# Crystals of four elements, with calculated Young's modulus, elastic constant C13 and transverse speed of sound

Below are 18 crystals of four elements. For each, the table gives Young's modulus, elastic constant C13 and transverse speed of sound as calculated with PET-OMAD-S in UPET.

```
crystal            Young's modulus (GPa)  C13 (GPa)  transverse speed of sound (km/s)
Pb4TeSe2S (P3m1)                   27.11         13                              1.22
GaIn4SbAs4 (R3m)                   67.10         29                              2.16
BaAgSF (P4/nmm)                    71.83         42                              2.14
Zn3BeSeS3 (P3m1)                   94.54         42                              2.94
Cd3Hg3SeS5 (P3m1)                  39.69         42                              1.50
SnPbSeS (R3m)                      63.31         44                              1.88
GaCu2BTe4 (I-4)                    77.21         51                              2.19
Cu2Ag2TeSe (P4mm)                  19.82         60                              0.90
CuAuSnBi (P3m1)                    65.14         61                              1.46
Al5BPN5 (P3m1)                    274.97         79                              5.90
AlGa3InN5 (R3m)                   222.37         85                              3.86
AlGaInN3 (P3m1)                   203.06         89                              3.72
GaAuPdSb (P3m1)                    65.59         90                              1.49
HfTaNb2C2 (P3m1)                  190.38        106                              2.55
Zr2Ta2SiC3 (R3m)                  235.81        144                              3.08
HfVWC2 (R3m)                      314.45        154                              3.16
Ta2V2CN (P3m1)                    243.97        156                              2.85
TaW2CN2 (P-6m2)                   521.74        222                              3.63
```

A higher transverse speed of sound mostly goes with a higher Young's modulus in this table. Compare AlGa3InN5 with HfVWC2. AlGa3InN5 has the higher transverse speed of sound (3.86 km/s against 3.16 km/s), but its Young's modulus is lower (222.37 GPa against 314.45 GPa).